**Summary of minimum direct gaps in crystals of space group P3m1**

This table covers 11 crystals of space group P3m1. Their minimum direct gaps were calculated in GPAW 26.7.0 at the PBE0@PBE level. Prior to these calculations, each structure was relaxed using PBE+D3(BJ). Unlike the other columns, the mean atomic mass follows directly from the formula.

| crystal | minimum direct gap (eV) | mean atomic mass (u) |
|---|---|---|
| PbI2 | 3.537 | 154 |
| HgPbI4 | 3.100 | 153 |
| ZnPbI4 | 3.392 | 130 |
| WMoTe2S2 | 2.585 | 100 |
| Al3Ga5Te8 | 2.087 | 91 |
| SiPbP2 | 2.192 | 74 |
| Mo4Se5S3 | 2.392 | 73 |
| Al3Ga5Se8 | 2.638 | 66 |
| SiPbN2 | 2.507 | 66 |
| LuAlO3 | 5.810 | 50 |
| Al3Ga5S8 | 3.605 | 43 |

In this set, the minimum direct gap is largest for LuAlO3 (5.810 eV) and smallest for Al3Ga5Te8 (2.087 eV). Within this set, mean atomic mass and minimum direct gap appear unrelated. Down the group, the minimum direct gap falls at every step: Al3Ga5S8 3.605 eV, Al3Ga5Se8 2.638 eV, Al3Ga5Te8 2.087 eV.